### Computed values for crystals of four elements: density and mean nearest-neighbour distance

Using UPET with PET-OMat-S, density and mean nearest-neighbour distance were computed for 10 crystals of four elements, and these values make up the table below. A note on the mass column. No calculation is needed for it. It comes from the chemical formula alone.

\begin{tabular}{lrrr}
\hline
crystal & mean atomic mass (u) & density (g/cm³) & mean nearest-neighbour distance (Å) \\
\hline
Li12Mn4SO11 (Amm2) & 18.25 & 2.73 & 1.93 \\
Sr2NbFeO6 (P4/mmm) & 42.00 & 5.30 & 2.14 \\
TaV2SiC2 (P3m1) & 55.82 & 8.11 & 2.17 \\
CoNiPBr (P3m1) & 57.13 & 5.17 & 2.24 \\
Be3Cd3TeS5 (P3m1) & 54.35 & 4.24 & 2.29 \\
GaIn2Sb2N (P3m1) & 92.81 & 5.72 & 2.44 \\
GaAgTeS (Aem2) & 84.31 & 5.21 & 2.48 \\
In5AsP3N (Imm2) & 75.60 & 5.11 & 2.49 \\
Fe3NiPdPt (Pmm2) & 87.95 & 11.20 & 2.55 \\
ZnAlPdPt5 (I2\_12\_12\_1) & 146.77 & 16.20 & 2.75 \\
\hline
\end{tabular}

A rough rule holds in this set. A larger mean nearest-neighbour distance tends to come with a higher mean atomic mass. Treat it as a tendency only. Not every pair follows the trend. For In5AsP3N the mean nearest-neighbour distance is 2.49 Å and the mean atomic mass is 75.60 u. For GaIn2Sb2N they are 2.44 Å and 92.81 u. So In5AsP3N has the larger mean nearest-neighbour distance, but its mean atomic mass is lower. Which crystal has the largest mean nearest-neighbour distance? It is ZnAlPdPt5, at 2.75 Å. The smallest belongs to Li12Mn4SO11, at 1.93 Å.

A word of caution. These calculations do not show whether a crystal can be made. Some of the crystals here exist only on paper.